## Computed Poisson's ratio, Debye temperature and elastic constant C33 for crystals of three elements

This table gives calculated values, not measured ones: the Poisson's ratio, Debye temperature and elastic constant C33 of 14 crystals of three elements, obtained with r2SCAN in the unnamed code. We take the mean atomic mass from the formula, not from the calculations.

| crystal | Poisson's ratio | elastic Debye temperature (K) | C33 (GPa) | mean atomic mass (u) |
|---|---|---|---|---|
| Ge4TeSe3 (R3m) | 0.245 | 218.87 | 27 | 81.9 |
| GaInP2 (P-4m2) | 0.262 | 363.60 | 119 | 61.6 |
| Ti2Co3Ir3 (R-3m) | 0.267 | 471.20 | 534 | 106.1 |
| Rb5Ca2As3 (I4/mmm) | 0.245 | 195.57 | 36 | 73.2 |
| ZrTiCu (P4/nmm) | 0.347 | 320.99 | 211 | 67.5 |
| MnAl2Si (P6_3/mmc) | 0.243 | 659.18 | 264 | 34.2 |
| HgZnTe2 (P6_3mc) | 0.320 | 171.20 | 83 | 130.3 |
| Al2CuPt (P3m1) | 0.348 | 315.27 | 275 | 78.1 |
| PtRhIr2 (P4mm) | 0.275 | 400.01 | 488 | 170.6 |
| Zr3RuN4 (I4/mmm) | 0.313 | 564.57 | 578 | 53.8 |
| ZnSnO3 (R32) | 0.347 | 446.61 | 269 | 46.4 |
| Mn2ZnO6 (P-31m) | 0.334 | 538.50 | 195 | 30.1 |
| SrCaS2 (P4/mmm) | 0.222 | 392.27 | 127 | 48.0 |
| Ti3Cu2Mo (P4/mmm) | 0.371 | 336.92 | 169 | 61.1 |

The elastic constant C33 ranges from 27 GPa for Ge4TeSe3 to 578 GPa for Zr3RuN4. The table shows a tendency for the elastic constant C33 to increase along with the Debye temperature. Mn2ZnO6 departs from this tendency: its Debye temperature is higher than that of Al2CuPt (538.50 K against 315.27 K), yet its elastic constant C33 is lower (195 GPa against 275 GPa).